We calculated Young's modulus, elastic constant C33 and c-axis thermal expansion coefficient at 300 K for 15 crystals of space group P6_3/mmc. All values come from PET-OMAD-S calculations carried out in UPET.

| crystal | Young's modulus (GPa) | C33 (GPa) | c-axis thermal expansion coefficient at 300 K (×10⁻⁶/K) |
|---|---|---|---|
| Na3As | 34.60 | 52.4 | −10.50 |
| SrLiP | 83.71 | 62.6 | −8.69 |
| KZnP | 65.48 | 42.5 | −5.13 |
| ZrBeSi | 271.62 | 251.3 | −2.87 |
| GaCuO2 | 149.44 | 487.0 | −0.89 |
| HfBeSi | 287.72 | 248.8 | −0.64 |
| CoAgO2 | 169.83 | 373.0 | 3.56 |
| ReB2 | 605.58 | 910.2 | 3.74 |
| OsB2 | 431.29 | 791.6 | 4.73 |
| Na3Sb | 31.44 | 45.7 | 11.87 |
| KNbO2 | 219.06 | 286.2 | 13.74 |
| Ti2Sn | 138.97 | 273.6 | 17.21 |
| Li3N | 123.73 | 191.0 | 22.11 |
| K3As | 16.89 | 30.3 | 28.93 |
| KCuTe | 48.41 | 33.6 | 51.66 |

The highest Young's modulus in the table belongs to ReB2 (605.58 GPa), the lowest to K3As (16.89 GPa). As a rule, though not without exceptions, the Young's modulus is higher for crystals whose elastic constant C33 is higher. The tendency does not hold for GaCuO2 and HfBeSi. Although the elastic constant C33 of GaCuO2 is higher (487.0 GPa compared with 248.8 GPa), its Young's modulus of 149.44 GPa is lower than the 287.72 GPa of HfBeSi. The same kind of deviation appears for Na3As and KZnP. With 52.4 GPa, Na3As has the higher elastic constant C33 of the two (against 42.5 GPa for KZnP), and yet its Young's modulus of 34.60 GPa is lower than the value of 65.48 GPa for KZnP.